**Volume per atom, density and formation energy of crystals of space group R3m from calculation**

For 11 crystals of space group R3m, the volume per atom, density and formation energy given below were calculated with PBE using Quantum ESPRESSO. The formula alone fixes the mean atomic mass, so this column is not a calculated result.

| crystal | volume per atom (Å³) | mean atomic mass (u) | density (g/cm³) | formation energy (eV/atom) |
|---|---|---|---|---|
| Ti3C2 | 12.18 | 33.5 | 4.570 | -0.7688 |
| HgCdTe2 | 36.58 | 142.1 | 6.449 | -0.3137 |
| Ga2In2SbP3 | 25.92 | 73.0 | 4.674 | -0.2242 |
| V2MnCoP2 | 12.84 | 46.3 | 5.986 | -0.6539 |
| Ga5Sb2As3 | 26.28 | 81.7 | 5.162 | -0.2413 |
| Zr2MnCoSe2 | 16.82 | 75.7 | 7.476 | -0.5102 |
| Pb7Se3S4 | 28.26 | 129.7 | 7.619 | -0.5603 |
| Hf3C2 | 15.10 | 111.9 | 12.303 | -0.7955 |
| BaMgTeS | 29.86 | 80.3 | 4.467 | -1.4024 |
| Zr3C2 | 15.78 | 59.5 | 6.264 | -0.7709 |
| Cd4Hg3Te6Se | 35.73 | 135.4 | 6.294 | -0.3344 |

Comparing any two crystals, the one with the higher mean atomic mass usually has the larger volume per atom too. The tendency does not hold for Hf3C2 and Ga2In2SbP3. Although Hf3C2 has the higher mean atomic mass, 111.9 u compared with 73.0 u, its volume per atom of 15.10 Å³ is smaller than the 25.92 Å³ of Ga2In2SbP3. Among these crystals, Ti3C2 has the smallest volume per atom, 12.18 Å³, while that of HgCdTe2 is largest, 36.58 Å³. Along Ti3C2 12.18 Å³, Zr3C2 15.78 Å³, Hf3C2 15.10 Å³, where one element is replaced by the next in its group, the volume per atom follows no steady direction.